For 8 crystals of space group P-3m1 that contain phosphorus, the minimum optical phonon frequency, mean nearest-neighbour distance and maximum zone-centre phonon frequency without LO shift listed here were calculated with SevenNet-l3i5, using SevenNet.

\begin{tabular}{lrrr}
\hline
crystal & min. optical phonon at Γ (cm⁻¹) & mean nearest-neighbour distance (Å) & max. phonon at Γ, no LO shift (cm⁻¹) \\
\hline
Nb4BPO2 & 54 & 2.303 & 779 \\
Nb4BPS2 & 76 & 2.423 & 570 \\
Nb4BPTe2 & 55 & 2.518 & 490 \\
ReMoP2 & 100 & 2.427 & 432 \\
Li3Bi2PS6 & -258 & 2.662 & 425 \\
MnNiP2 & 126 & 2.318 & 285 \\
SrCa2P2 & 99 & 2.930 & 253 \\
SrCd2P2 & 73 & 2.760 & 234 \\
\hline
\end{tabular}

- Where the mean nearest-neighbour distance is larger, the maximum zone-centre phonon frequency without LO shift is usually lower.
- For Nb4BPTe2, the mean nearest-neighbour distance of 2.518 Å exceeds the 2.318 Å of MnNiP2, yet its maximum zone-centre phonon frequency without LO shift is higher, 490 cm⁻¹ against 285 cm⁻¹, contrary to the trend.
- Although Nb4BPO2 and MnNiP2 are almost alike in mean nearest-neighbour distance, at 2.303 Å and 2.318 Å, their maximum zone-centre phonon frequencies without LO shift of 779 cm⁻¹ and 285 cm⁻¹ are clearly apart.
- Between Nb4BPO2 and SrCa2P2 lies the full spread in mean nearest-neighbour distance, from 2.303 Å to 2.930 Å.

Imaginary phonon frequencies appear in the table with a negative sign. Their presence implies that the structure is not stable in this form.